# Calculated elastic constant C11, maximum zone-centre phonon frequency without LO shift and Debye temperature for crystals of space group R3m

We calculated the elastic constant C11, maximum zone-centre phonon frequency without LO shift and Debye temperature of 12 crystals of space group R3m with SevenNet-l3i5, using SevenNet. The results are listed below.

| crystal | C11 (GPa) | max. phonon at Γ, no LO shift (cm⁻¹) | elastic Debye temperature (K) |
|---|---|---|---|
| Al2GaInSb4 | 62 | 266.64 | 191 |
| HgSiSnO | 66 | 546.78 | 175 |
| Hg7SeS6 | 69 | 268.54 | 151 |
| Mg3Zn2Se2S3 | 88 | 369.60 | 279 |
| Zn3Cu2O5 | 174 | 515.08 | 247 |
| MnGaInO4 | 185 | 573.25 | 380 |
| Co2NiIrSi8 | 196 | 405.18 | 287 |
| Mg3GaInO6 | 199 | 638.04 | 495 |
| Mg3Zn4O7 | 201 | 597.35 | 454 |
| CoCu2Ag | 218 | 284.90 | 303 |
| ScZnInO4 | 222 | 585.72 | 440 |
| HfWSiC | 256 | 562.20 | 317 |

Compared pair by pair, the crystal whose elastic constant C11 is higher usually has the higher Debye temperature too. The tendency does not hold for HfWSiC and Mg3GaInO6. Although HfWSiC has a higher elastic constant C11 (256 GPa against 199 GPa), its Debye temperature of 317 K is lower than the 495 K of Mg3GaInO6. Likewise, the Debye temperature of Hg7SeS6 is lower than that of Al2GaInSb4 (151 K against 191 K), even though Hg7SeS6 has the higher elastic constant C11, 69 GPa against 62 GPa. Co2NiIrSi8 and Mg3GaInO6 have nearly the same elastic constant C11, 196 GPa and 199 GPa, but clearly different Debye temperatures: 287 K and 495 K.